We calculated the net spin moments per atom of 6 crystals that contain silver with HSE06, using the unnamed code. The table collects the results. All structures were first relaxed with PBE. The calculations here then started from them. The column with the mean atomic mass needs no calculation. The formula fixes it.

| crystal | structure | mean atomic mass (u) | net moment per atom (μB) |
|---|---|---|---|
| ErAgSO | I-4m2 | 81 | 0.733 |
| CrAgTe2 | R3m | 104 | 0.750 |
| AlGaCo2Ag2O6 | Pmm2 | 44 | 0.500 |
| NdAgO2 | I4_1/amd | 71 | 0.750 |
| GaCoAgO3 | Pmn2_1 | 47 | 0.500 |
| CrAgO2 | C2/m | 48 | 0.000 |

Crystals with a higher mean atomic mass mostly have a larger net spin moment per atom too. Compare CrAgO2 and AlGaCo2Ag2O6. The mean atomic mass of CrAgO2 is higher, 48 u against 44 u, but its net spin moment per atom is smaller: 0.000 μB against 0.500 μB.